The table below lists 12 crystals of space group R-3m with their bulk modulus, density and band gap. All of these values come from PBE calculations run in GPAW 26.7.0.

```json
[
  {"crystal": "CsNaF2", "bulk modulus (GPa)": 27.52, "density (g/cm³)": 4.00, "band gap (eV)": 5.5},
  {"crystal": "CsRbF2", "bulk modulus (GPa)": 22.72, "density (g/cm³)": 4.08, "band gap (eV)": 5.4},
  {"crystal": "ScInN2", "bulk modulus (GPa)": 177.38, "density (g/cm³)": 6.40, "band gap (eV)": 1.9},
  {"crystal": "AlCuO2", "bulk modulus (GPa)": 168.85, "density (g/cm³)": 4.92, "band gap (eV)": 1.7},
  {"crystal": "NiO", "bulk modulus (GPa)": 196.22, "density (g/cm³)": 6.74, "band gap (eV)": 0.9},
  {"crystal": "AlGa3H12", "bulk modulus (GPa)": 32.44, "density (g/cm³)": 2.04, "band gap (eV)": 0.8},
  {"crystal": "TaNbAl2Fe4", "bulk modulus (GPa)": 216.78, "density (g/cm³)": 8.82, "band gap (eV)": 0.3},
  {"crystal": "Y2MgB6", "bulk modulus (GPa)": 156.89, "density (g/cm³)": 4.34, "band gap (eV)": 0.0},
  {"crystal": "Ti2MoB6", "bulk modulus (GPa)": 274.04, "density (g/cm³)": 5.51, "band gap (eV)": 0.0},
  {"crystal": "Sb", "bulk modulus (GPa)": 33.71, "density (g/cm³)": 6.38, "band gap (eV)": 0.0},
  {"crystal": "Ge2SeS", "bulk modulus (GPa)": 61.74, "density (g/cm³)": 5.00, "band gap (eV)": 0.0},
  {"crystal": "ZrTa2B6", "bulk modulus (GPa)": 282.52, "density (g/cm³)": 10.04, "band gap (eV)": 0.0}
]
```

The bulk modulus spans from 22.72 GPa for CsRbF2 up to 282.52 GPa for ZrTa2B6. Roughly speaking, the crystals that have the higher density are also the ones with the higher bulk modulus, though there are exceptions. Sb and AlCuO2 go against the trend. Sb has the higher density of the two (6.38 g/cm³ versus 4.92 g/cm³), but its bulk modulus of 33.71 GPa is lower than the 168.85 GPa we get for AlCuO2. If we split the table, the 3 crystals that contain boron average 237.82 GPa in bulk modulus, and the others average 104.15 GPa. For ScInN2 and Sb the density is almost equal, 6.40 g/cm³ versus 6.38 g/cm³. The bulk modulus is not: 177.38 GPa versus 33.71 GPa. Band gaps calculated with PBE are usually smaller than measured ones.